# Data brief: densities of states near the Fermi level of crystals of four elements

Using RPBE in GPAW, the densities of states near the Fermi level were calculated for 8 crystals of four elements, and the results are tabulated below. Structures come from an earlier relaxation with PBE+D3(BJ). The mean atomic mass is fixed by the formula and does not depend on the calculations.

```
crystal           DOS within 0.2 eV of the Fermi level (states/eV per atom)  mean atomic mass (u)
NbWSe2S2 (P-6m2)                                                       0.46                 83.13
GaCuCl2F2 (P4mm)                                                       0.22                 40.36
InCuCl2F2 (P4mm)                                                       0.23                 47.88
TiWSe2S2 (P-6m2)                                                       0.20                 75.63
HfVSe3S (P3m1)                                                         0.32                 83.07
VAgP2Se6 (C2)                                                          0.47                 69.46
HfPtTe2S2 (Pm)                                                         0.18                115.48
VWSe2S2 (P-6m2)                                                        0.22                 76.14
```

Values of density of states near the Fermi level range from 0.18 states/eV per atom for HfPtTe2S2 to 0.47 states/eV per atom for VAgP2Se6. The mean atomic mass does not follow the density of states near the Fermi level in any clear way here.